**Comparing net spin moment per atom, volume per atom and formation energy in crystals of space group I4/mcm**

Let me start with what is in the table: 8 crystals of space group I4/mcm and their net spin moment per atom, volume per atom and formation energy, each value from a VASP 6.6.1 calculation with PBEsol.

| crystal | net moment per atom (μB) | volume per atom (Å³) | formation energy (eV/atom) |
|---|---|---|---|
| Co2Ag | 1.15 | 13.8 | 0.7932 |
| Co2Cu | 1.10 | 11.3 | 0.4214 |
| CuRh2 | 0.47 | 13.2 | 0.3182 |
| Co2Ni | 1.38 | 11.0 | 0.2517 |
| Co2B | 0.60 | 8.4 | -0.3107 |
| MgMnO3 | 0.00 | 9.4 | -2.0390 |
| SrMnO3 | 0.00 | 10.7 | -2.3894 |
| CaMnO3 | 0.00 | 10.1 | -2.4043 |

On the whole, formation energy and net spin moment per atom go up together, in the sense that crystals whose formation energy is higher mostly have a larger net spin moment per atom. Not every pair fits. With 0.4214 eV/atom, Co2Cu has a higher formation energy than Co2Ni (0.2517 eV/atom), and still its net spin moment per atom of 1.10 μB is smaller than that of Co2Ni, 1.38 μB. On average, the 3 crystals that contain oxygen come to a net spin moment per atom of 0.00 μB, while the remaining crystals average 0.94 μB.